Below are calculated values of linear thermal expansion coefficient at 300 K, Young's modulus and lattice parameter a for 6 crystals of space group Fm-3m that contain strontium. The calculations used PET-OMAD-S in UPET.

```
crystal    linear thermal expansion at 300 K (×10⁻⁶/K)  Young's modulus (GPa)    a (Å)
Sr6BiSbN2                                        12.05                  102.1  10.3000
Sr6SnPbO2                                        17.98                   86.0  10.2055
Sr2FeH6                                          11.44                   77.4   7.3362
Sr2RuH6                                          17.11                   74.8   7.5181
BaSr3                                            27.74                   15.7   9.4604
Ba3Sr                                             8.56                   13.3   9.6535
```

The largest linear thermal expansion coefficient at 300 K here is 27.74 ×10⁻⁶/K, for BaSr3. The smallest is 8.56 ×10⁻⁶/K, for Ba3Sr. No clear link between Young's modulus and linear thermal expansion coefficient at 300 K appears here.